### Computed band gap and mean nearest-neighbour distance of crystals that contain hydrogen

This memo covers 9 crystals that contain hydrogen. For each, band gap and mean nearest-neighbour distance were calculated with PBEsol, using VASP 6.6.1.

| crystal | structure | band gap (eV) | mean nearest-neighbour distance (Å) |
|---|---|---|---|
| Li2H2SO5 | P2_1 | 5.822 | 1.4247 |
| CsP2H5O8 | P-1 | 5.470 | 1.3301 |
| NaP2HO6 | R32 | 1.880 | 1.7173 |
| AgH2ClO | Cmcm | 1.606 | 1.4968 |
| Na3AgH4O4 | Cm | 1.022 | 1.4275 |
| Ba8Sb4H2O | I4/mmm | 0.501 | 2.9148 |
| LiAg2H6 | P321 | 0.000 | 1.8230 |
| TiH2 | fluorite | 0.000 | 1.8948 |
| LiAu2H6 | P321 | 0.000 | 1.8232 |

In most cases, a larger mean nearest-neighbour distance goes with a smaller band gap. Compare NaP2HO6 and Na3AgH4O4. Mean nearest-neighbour distance: 1.7173 Å and 1.4275 Å. Band gap: 1.880 eV and 1.022 eV. So NaP2HO6 has the larger mean nearest-neighbour distance but the larger band gap. The mean nearest-neighbour distance of Ba8Sb4H2O is the largest in the set (2.9148 Å). The mean nearest-neighbour distance of CsP2H5O8 is the smallest (1.3301 Å).